**Computed volume per atom and density of elemental crystals**

The table below lists the volume per atom and density of 11 elemental crystals, calculated with vdW-DF-cx in VASP 6.6.1.

```
crystal  structure  volume per atom (Å³)  density (g/cm³)
Be          P4/mmm                 11.13              1.3
Mg             bcc                 22.71              1.8
C         P6_3/mmc                  5.68              3.5
Sn         diamond                 35.19              5.6
Te            R-3m                 31.54              6.7
Sn             bcc                 26.31              7.5
Cd             bcc                 21.57              8.7
Mo             bcc                 15.42             10.3
Lu             bcc                 27.96             10.4
Ag             fcc                 16.68             10.7
Rh             fcc                 13.57             12.6
```

The density ranges from 1.3 g/cm³ for Be to 12.6 g/cm³ for Rh. The density does not follow the volume per atom in any recognisable pattern here. Dividing the mean atomic mass (in u) by the volume per atom (in Å³) and multiplying by 1.6605 gives the density in g/cm³.